For 13 crystals of space group P4/mmm that contain cobalt, we calculate the densities of states near the Fermi level with PBE, running the calculations in SIESTA, and collect the results in the table below. The atomic positions and cell shapes are relaxed beforehand with PBEsol. The mean atomic mass does not come from the calculations. It follows directly from the chemical formula.

```
crystal,DOS within 0.2 eV of the Fermi level (states/eV per atom),mean atomic mass (u)
CoRu,1.4,80.00
Fe6CoPt,0.6,73.64
Fe2CoPd,0.7,69.26
TiNbCo6,1.1,61.80
CoNi6Cu,1.1,59.33
MnCoNi6,1.1,58.25
Mn5Co4Ni,0.8,56.91
Co5Si3Ge2,0.6,52.42
Co3Ru2Si5,0.5,51.94
Ba2MnCoO6,0.6,48.45
La2TiCoO6,0.2,48.06
CoRuSi4,0.4,45.39
CoNiSi4,0.2,38.33
```

Crystals with a higher density of states near the Fermi level mostly have a higher mean atomic mass as well. Compare MnCoNi6 with Fe6CoPt. The density of states near the Fermi level is higher for MnCoNi6, 1.1 states/eV per atom against 0.6 states/eV per atom, and still the mean atomic mass of MnCoNi6 is lower: 58.25 u against 73.64 u. The mean density of states near the Fermi level reaches 0.4 states/eV per atom in the 4 crystals that contain silicon and 0.8 states/eV per atom in the remaining crystals.